**Computed maximum atomic spin moment and gap between filled and empty levels for point defects in crystals that contain selenium**

This table brings together 8 point defects in crystals that contain selenium and reports their maximum atomic spin moment and gap between filled and empty levels, which we compute with r2SCAN in VASP 6.6.1. A prior relaxation with r2SCAN+D3(BJ) supplies the crystal structures for these calculations.

| crystal | crystal structure | defect | max. spin moment of an atom (μB) | gap between filled and empty levels (eV) |
|---|---|---|---|---|
| MoSe2 | P6_3/mmc | Rh-doped, cell of 24 atoms | 0.84 | 0.000 |
| WSeS | P-6m2 | Fe-doped, cell of 24 atoms | 2.57 | 0.000 |
| TiSnSe2S2 | P3m1 | Se vacancy (next to 3 Ti), cell of 23 atoms | 0.61 | 0.000 |
| HgSe | P3_221 | Bi-doped, cell of 24 atoms | 0.41 | 0.170 |
| Al2TeSe | P3m1 | I-doped, cell of 32 atoms | 0.06 | 0.234 |
| Sn2SeS3 | P3m1 | As-doped, cell of 36 atoms | 0.30 | 0.292 |
| AlPSe4 | I222 | Se-on-P antisite, cell of 36 atoms | 0.14 | 0.341 |
| Ga2SeS | R3m | Se-on-Ga antisite (next to 1 Ga and 3 Se), cell of 28 atoms | 0.59 | 0.368 |

The maximum atomic spin moment and the gap between filled and empty levels mostly move in opposite directions in this table. One exception involves the Se-on-Ga antisite in Ga2SeS and I-doped Al2TeSe. Although the Se-on-Ga antisite in Ga2SeS has the larger maximum atomic spin moment, with 0.59 μB against 0.06 μB, its gap between filled and empty levels of 0.368 eV is larger than that of I-doped Al2TeSe, 0.234 eV.